Below are Poisson's ratio, shear modulus and elastic constant C12 for 17 crystals of space group R3m. The values were computed with PET-MAD-S 1.6, using UPET 0.3.1.

```
crystal      Poisson's ratio  shear modulus (GPa)  C12 (GPa)
TiMoN2                 0.418                   38        145
VTlC2                  0.369                   35        106
Mg4CdSe2S3             0.346                   18         44
Zr2Si3C5               0.330                   64         74
Ag4PbP10               0.314                   25         34
In2SbAs                0.307                   21         33
AlInSbAs               0.294                   25         36
Zn6CdTe4Se3            0.293                   24         32
AlInAs2                0.288                   31         42
Zn5Te3Se2              0.279                   27         33
CsRbSI3Br3             0.276                    6          6
Si6SnPb                0.270                   38         47
Al4SbAsP2              0.263                   38         42
Al2Ga2InP5             0.259                   44         46
Rb2SI3Br3              0.258                    7          7
Al5As3P2               0.253                   42         44
Ga5As4P                0.236                   42         38
```

The elastic constant C12 of TiMoN2, 145 GPa, is the highest in the table. That of CsRbSI3Br3, 6 GPa, is the lowest. As a tendency, elastic constant C12 is higher in crystals whose shear modulus is higher. Against the tendency: shear modulus 27 GPa for Zn5Te3Se2 and 18 GPa for Mg4CdSe2S3, elastic constant C12 33 GPa and 44 GPa. The elastic constant C12 of Zn5Te3Se2 is thus lower despite its higher shear modulus. Crystals that contain sulfur (3 of them) average 19 GPa in elastic constant C12. The remaining crystals average 54 GPa.

Calculations of this kind do not determine which crystals can be made. Some of those listed exist only on paper.